**Band gaps of crystals of space group Cmc2_1 that contain silicon**

The table below gives band gaps for 12 crystals of space group Cmc2_1 that contain silicon, calculated with r2SCAN using VASP. The crystal structures were relaxed beforehand with a different method, PBEsol. Keep in mind that the mean atomic mass is fixed by the formula alone and is not a calculated result.

| crystal | mean atomic mass (u) | band gap (eV) |
|---|---|---|
| NiPt3Si4 | 94.53 | 0.000 |
| CoPt3Si4 | 94.56 | 0.000 |
| Pt4Si3Ge | 117.15 | 0.000 |
| Ni4Si3Ge | 48.96 | 0.000 |
| Pd4Si3Ge | 72.82 | 0.000 |
| Si2Sb2O | 63.14 | 0.250 |
| Si2As2O | 44.40 | 1.323 |
| Si2P2O | 26.82 | 1.574 |
| Cu2SiO3 | 33.86 | 1.639 |
| Na2SiO3 | 20.34 | 4.585 |
| Si2N2O | 20.04 | 5.563 |
| Li2SiO3 | 14.99 | 6.008 |

The band gap decreases steadily as one element moves down its group of the periodic table: Si2N2O 5.563 eV, Si2P2O 1.574 eV, Si2As2O 1.323 eV, Si2Sb2O 0.250 eV. Across the table, a larger band gap tends to go with a lower mean atomic mass. Si2Sb2O and Ni4Si3Ge go against this tendency. Si2Sb2O has the larger band gap of the two (0.250 eV against 0.000 eV), yet its mean atomic mass (63.14 u) is higher than that of Ni4Si3Ge (48.96 u). The mean band gap is 2.992 eV among the 7 crystals that contain oxygen and 0.000 eV among the others.